### Crystals that contain lead, calculated volume per atom, Young's modulus and Poisson's ratio

Calculated values of volume per atom, Young's modulus and Poisson's ratio are given below for 18 crystals that contain lead. All calculations used LDA and were run in VASP 6.6.1.

| crystal | volume per atom (Å³) | Young's modulus (GPa) | Poisson's ratio |
|---|---|---|---|
| TiPbO4 (Cmmm) | 11.9 | 197 | 0.33 |
| OsPb (P2_13) | 18.5 | 78 | 0.42 |
| Pt3Pb (Cu3Au type) | 16.6 | 150 | 0.39 |
| SrHf2PbO6 (Fm-3m) | 13.5 | 262 | 0.27 |
| Ca2ZrPbO6 (P4/mmm) | 13.9 | 185 | 0.31 |
| Ba2HfPbO6 (P4/mmm) | 14.6 | 230 | 0.26 |
| CsPbBr2Cl (P4/mmm) | 37.1 | 26 | 0.34 |
| PbGeO3 (cubic perovskite) | 11.0 | 305 | 0.24 |
| BaPbO3 (cubic perovskite) | 15.4 | 182 | 0.26 |
| Pd3Pb (Cu3Au type) | 16.1 | 155 | 0.35 |
| Pb2SeS (C2/m) | 26.3 | 84 | 0.28 |
| CdPbTeSe (R3m) | 26.9 | 63 | 0.33 |
| Si7PbC8 (P3m1) | 11.0 | 378 | 0.19 |
| Pb5SeS4 (I4/mmm) | 25.6 | 85 | 0.28 |
| SrTi2PbO6 (Fm-3m) | 11.6 | 289 | 0.26 |
| Ba2ZrPbO6 (P4/mmm) | 14.8 | 219 | 0.26 |
| SrZr2PbO6 (Fm-3m) | 13.9 | 235 | 0.28 |
| Ba2ZrPbO6 (Fm-3m) | 14.7 | 213 | 0.27 |

On the whole, crystals with a larger volume per atom have a lower Young's modulus. Ba2HfPbO6 and TiPbO4 are an exception: the volume per atom of Ba2HfPbO6 is larger (14.6 Å³ against 11.9 Å³), but its Young's modulus of 230 GPa is higher than that of TiPbO4 (197 GPa). For the 3 entries that contain selenium, the mean Young's modulus is 77 GPa. The remaining entries have a mean of 207 GPa. Of the crystals listed, Si7PbC8 has the highest Young's modulus (378 GPa) and CsPbBr2Cl the lowest (26 GPa). Going down the group, with only one element changing, the Young's modulus does not move steadily in one direction: SrTi2PbO6 289 GPa, SrZr2PbO6 235 GPa, SrHf2PbO6 262 GPa.